**Calculated density, volume per atom and minimum direct gap of crystals that contain potassium**

For a first look at crystals that contain potassium, the table shows the density, volume per atom and minimum direct gap of 13 of them, as calculated with r2SCAN+SOC in the unnamed plane-wave code. The mean atomic mass only depends on which atoms are in the formula, so it is not part of the calculated results.

```
crystal	structure	mean atomic mass (u)	density (g/cm³)	volume per atom (Å³)	minimum direct gap (eV)
KTi2BiO6	Fm-3m	44.0	6.18	11.8	1.528
K2TaNbO6	P4/mmm	44.8	5.85	12.7	2.398
K2GaBO4	F-43m	27.8	3.44	13.4	4.216
KHf2BiO6	Fm-3m	70.1	8.39	13.9	0.828
KZr2BiO6	Fm-3m	52.7	6.16	14.2	0.728
K2ScBO4	F-43m	24.7	2.72	15.1	3.624
KYF4	R-3m	34.0	3.57	15.8	7.976
K2InBO4	F-43m	33.5	3.50	15.9	2.689
KBiO2	R-3m	70.0	6.66	17.5	1.730
K3VO4	I-42m	29.0	2.40	20.1	4.201
KAgPdBr4	Pmmm	81.9	4.55	29.9	1.117
K4CdP2	R-3m	47.2	2.17	36.1	1.242
CsKPdBr4	Pmmm	85.4	3.68	38.5	1.456
```

The largest minimum direct gap belongs to KYF4 (7.976 eV), and the smallest to KZr2BiO6 (0.728 eV). Crystals with a larger minimum direct gap mostly have a lower mean atomic mass. CsKPdBr4 and KZr2BiO6 go against this. With 1.456 eV, CsKPdBr4 has the larger minimum direct gap (for KZr2BiO6 it is 0.728 eV), but the mean atomic mass of CsKPdBr4, 85.4 u, is higher than that of KZr2BiO6, 52.7 u. Look at the series KTi2BiO6 1.528 eV, KZr2BiO6 0.728 eV, KHf2BiO6 0.828 eV. Only one element is swapped, each time for the next one down its group, yet the minimum direct gap does not move in one direction throughout. The crystals that contain bismuth, 4 in all, have a mean minimum direct gap of 1.204 eV, while the other crystals have a mean of 3.213 eV.